Calculated band gap and volume per atom for crystals of space group R3m that contain selenium

For 9 crystals of space group R3m that contain selenium, we compute the band gap and volume per atom with r2SCAN+D3(BJ)-ATM, using the unnamed code, and collect the results in the table below.

| crystal | band gap (eV) | volume per atom (Å³) |
|---|---|---|
| ZnAlSbSe | 0.6 | 25.9 |
| Cd5Te4Se | 0.9 | 33.4 |
| Zn5Se2S3 | 2.1 | 20.6 |
| Hg5Te4Se | 0.0 | 33.8 |
| ZnAlAsSe | 2.1 | 22.5 |
| WSe2 | 1.2 | 20.9 |
| Zn5Te4Se | 1.2 | 27.0 |
| ZnCdSe2 | 1.2 | 25.4 |
| InSe | 0.8 | 29.8 |

The band gap declines steadily through the series Zn5Te4Se 1.2 eV, Cd5Te4Se 0.9 eV, Hg5Te4Se 0.0 eV, in which one element moves down its group. As a rule, the table shows a smaller volume per atom for crystals whose band gap is larger. The trend breaks for Cd5Te4Se and ZnAlSbSe. Although the band gap of Cd5Te4Se is larger (0.9 eV, compared with 0.6 eV for ZnAlSbSe), the volume per atom of Cd5Te4Se is larger (33.4 Å³, compared with 25.9 Å³). The 5 crystals that contain zinc have a mean band gap of 1.4 eV, while the others average 0.7 eV.